# Calculated band gap, density and volume per atom of crystals of space group Imm2

The band gap, density and volume per atom shown below were not measured but calculated, with PBEsol in ABINIT 10.8.3, for 10 crystals of space group Imm2. The mean atomic mass in the table is not a result of the calculations. It follows directly from the chemical formula.

```
crystal    band gap (eV)  density (g/cm³)  volume per atom (Å³)  mean atomic mass (u)
LiNO2              2.034              2.2                10.121                    13
ScAl2InO6          2.430              5.3                 9.709                    31
Ga2B3P5            0.280              3.7                14.581                    33
Al3AsPN            0.416              3.3                17.017                    33
Cu2GeO3            0.000              5.9                11.699                    41
Ga3AsPN            0.000              5.2                17.570                    55
Ga3AsP2            1.285              4.6                20.932                    58
Al3Ga2As5          1.228              4.3                22.814                    60
In3AsPN            0.000              5.7                22.481                    77
Ga3Sb2As           0.000              5.5                26.509                    88
```

The mean atomic mass and the volume per atom generally go up together here: where the mean atomic mass is higher, the volume per atom is usually larger too. We should not expect the rule to hold for every pair. For Cu2GeO3 and Al3AsPN, the mean atomic mass values are 41 u and 33 u, so Cu2GeO3 has the higher one, but the volume per atom values are 11.699 Å³ and 17.017 Å³, and the volume per atom of Cu2GeO3 is smaller. The mean volume per atom is 10.510 Å³ for the 3 crystals that contain oxygen and 20.272 Å³ for the crystals that remain. Of all the crystals listed, Ga3Sb2As has the largest volume per atom (26.509 Å³) and ScAl2InO6 the smallest (9.709 Å³). A clean comparison is possible when only one element changes, moving down a group of the periodic table. In the series Al3AsPN 17.017 Å³, Ga3AsPN 17.570 Å³, In3AsPN 22.481 Å³, the volume per atom rises at every step. Keep in mind that PBEsol tends to give band gaps that are smaller than those found in measurements.